## Computed longitudinal speed of sound, Poisson's ratio and volume per atom, crystals of two elements

The table below lists the longitudinal speed of sound, Poisson's ratio and volume per atom of 7 crystals of two elements, which we calculate with EAM in LAMMPS 22 Jul 2025.

| crystal | structure | longitudinal speed of sound (km/s) | Poisson's ratio | volume per atom (Å³) |
|---|---|---|---|---|
| AlCo3 | Cu3Au type | 6.99 | 0.1768 | 9.8 |
| Fe7W | Im-3m | 5.78 | 0.3027 | 12.1 |
| WMo3 | C2/m | 6.15 | 0.3052 | 15.8 |
| Cu4Pt | R-3m | 3.97 | 0.3651 | 12.2 |
| CuAg | WC type | 4.06 | 0.3665 | 14.9 |
| Ag4Au | R-3m | 3.51 | 0.3691 | 17.0 |
| Ta7Cu6 | R-3m | 3.50 | 0.3953 | 14.9 |

The table shows a tendency for volume per atom and Poisson's ratio to rise together. The tendency does not hold for WMo3 and CuAg. With 15.8 Å³ against 14.9 Å³, WMo3 has the larger volume per atom, yet its Poisson's ratio (0.3052) is lower than that of CuAg (0.3665).